The table lists band gap, formation energy and density for 6 crystals that contain chlorine, all calculated with optB88-vdW in VASP 6.6.1.

| crystal | structure | band gap (eV) | formation energy (eV/atom) | density (g/cm³) |
|---|---|---|---|---|
| NbBiCl | P3m1 | 0.000 | −0.531 | 7.843 |
| InAuBrCl | Amm2 | 0.000 | −0.595 | 6.949 |
| NbSbCl | P3m1 | 0.000 | −0.600 | 6.083 |
| InCuBrCl | Amm2 | 0.451 | −0.664 | 4.772 |
| InAgBrCl | Amm2 | 1.103 | −0.744 | 5.078 |
| Cs2BrCl | P4/mmm | 4.716 | −2.182 | 4.282 |

With one element moving down its group, as in InCuBrCl 0.451 eV, InAgBrCl 1.103 eV, InAuBrCl 0.000 eV, the band gap showed no steady trend. On the whole, a higher formation energy went with a smaller band gap in this table.